For this exercise we calculated the surface energy and maximum atomic spin moment of 11 films that contain gadolinium with PBEsol, using the unnamed code, and collected the results in the table.

| crystal | crystal structure | film | surface energy (J/m²) | max. spin moment of an atom (μB) |
|---|---|---|---|---|
| GdYGe2(010) | Amm2 | 4.3 Å | 1.792 | 7.0 |
| GdPt3(111) | Cu3Au type | 4.7 Å | 1.613 | 6.9 |
| Gd2SeO2(10-11) | P-3m1 | 12.0 Å | 1.491 | 6.8 |
| GdGaO3(001) | C2/m | 5.8 Å | 1.412 | 6.7 |
| GdScO3(001) | Pnma | 5.4 Å | 1.387 | 6.8 |
| GdMgGa(10-10) | P-62m | 6.3 Å | 1.322 | 7.1 |
| GdS(110) | rock salt | 5.9 Å | 1.221 | 6.9 |
| GdY5(010) | Amm2 | 3.6 Å | 1.163 | 7.3 |
| GdNbO4(101) | I4_1/a | 4.7 Å | 1.046 | 6.8 |
| Gd2O3(0001) | P-3m1 | 17.5 Å | 0.871 | 6.8 |
| LiGdSe2(11-20) | R-3m | 8.1 Å | 0.779 | 6.9 |

In this table the maximum atomic spin moment and the surface energy show no clear relation to each other. No crystal in the table exceeds GdYGe2(010) in surface energy (1.792 J/m²), and none falls below LiGdSe2(11-20) (0.779 J/m²).